## Computed density and volume per atom, crystals of three elements

Calculations with PBEsol in VASP gave the density and volume per atom of the 17 crystals of three elements in this table. The mean atomic mass follows directly from the formula and is not a calculated value.

```
crystal	structure	density (g/cm³)	mean atomic mass (u)	volume per atom (Å³)
Rb3Ag3Bi2	P-6m2	6.05	124.75	34.249
Cd3Te2Se	I-4m2	5.78	111.90	32.138
Ga3In2Sb5	R3m	5.61	104.76	30.995
Cd2HgSe3	I-4m2	6.43	110.39	28.517
SiPb2Se4	P2_1/c	6.45	108.34	27.880
NbSnS2	P6_3/mmc	5.63	68.93	20.339
Fe3GePb2	P-6m2	10.46	109.09	17.323
TiTaW2	P-3m1	15.38	149.12	16.106
Ir8SiGe3	Pmm2	17.49	148.64	14.112
AlIn2N3	P6_3mc	6.00	49.77	13.774
InAlN2	P-6m2	5.60	42.45	12.587
GaFe2Ru	Heusler	9.48	70.62	12.369
Co4SiGe	R-3m	7.58	56.07	12.286
Hf4NbC5	I4/mmm	12.06	86.69	11.941
La2CeH9	P-3m1	5.83	35.58	10.133
NaLi3O2	Pn-3m	2.12	12.63	9.914
CaGeH6	R-3	2.61	14.84	9.453
```

Of these, Ir8SiGe3 has the highest density (17.49 g/cm³) and NaLi3O2 the lowest density (2.12 g/cm³). Crystals with a higher mean atomic mass mostly have a higher density. Compare Rb3Ag3Bi2 and Hf4NbC5: Rb3Ag3Bi2 has the higher mean atomic mass (124.75 u, 86.69 u), but the lower density (6.05 g/cm³, 12.06 g/cm³). Density is mean atomic mass over volume per atom. The atoms of Rb3Ag3Bi2 are heavier than those of Hf4NbC5, but its volume per atom, 34.249 Å³ against 11.941 Å³, is larger by more, so Rb3Ag3Bi2 is the less dense.